### Table of band gaps for crystals that contain oxygen

For 10 crystals that contain oxygen, the band gaps were calculated with LDA, using VASP 6.6.1. The table collects the results. All calculations start from structures that had been relaxed with PBE. The column of mean atomic masses is derived from the formulas rather than computed.

```
crystal            structure  band gap (eV)  mean atomic mass (u)
Ta2NbBiO10              Amm2           1.06                 58.84
YTaO4                   Cmmm           2.53                 55.64
YTaO4                   P2/c           3.93                 55.64
IrMo3O8                  R-3           0.00                 50.67
SrZrO3      cubic perovskite           3.18                 45.37
Zr2N2O                    P1           1.85                 45.29
TiWO5                   Pmma           0.35                 44.53
KAlMo2O8               P-3m1           3.96                 32.16
Si3SnO8                 C2/m           3.04                 27.58
SiGeO4                  Cmmm           2.60                 27.45
```

Of all entries, KAlMo2O8 shows the largest band gap and IrMo3O8 the smallest band gap. For these crystals, the band gap and the mean atomic mass appear unrelated. For YTaO4 (P2/c) and KAlMo2O8, the band gaps almost match at 3.93 eV and 3.96 eV, yet the mean atomic masses are clearly apart, 55.64 u against 32.16 u.